The table below lists the formation energy and band gap of 14 crystals of space group P6_3/mmc that contain oxygen, calculated with r2SCAN in VASP.

\begin{tabular}{lrr}
\hline
crystal & formation energy (eV/atom) & band gap (eV) \\
\hline
Ba3CaTa2O9 & -3.34 & 4.2 \\
LaAlO3 & -3.39 & 4.0 \\
Mg2AlInO5 & -2.78 & 3.3 \\
LaAuO2 & -2.42 & 2.9 \\
YAgO2 & -2.54 & 2.9 \\
CuScO2 & -2.62 & 2.6 \\
SnO2 & -1.35 & 2.4 \\
ScZn4AlO7 & -2.40 & 2.4 \\
AlCuO2 & -2.34 & 2.3 \\
GaInO3 & -2.00 & 2.2 \\
RuPbO3 & -1.10 & 0.0 \\
SrRuO3 & -2.02 & 0.0 \\
BaCoO3 & -2.08 & 0.0 \\
BaRuO3 & -2.05 & 0.0 \\
\hline
\end{tabular}

Crystals with a larger band gap tend to have a lower formation energy. Compare SnO2 and BaCoO3: the band gap is 2.4 eV for SnO2 and 0.0 eV for BaCoO3, so SnO2 has the larger band gap. Its formation energy, however, is higher: −1.35 eV/atom against −2.08 eV/atom. The 3 crystals that contain ruthenium have a mean band gap of 0.0 eV. The others have a mean of 2.7 eV.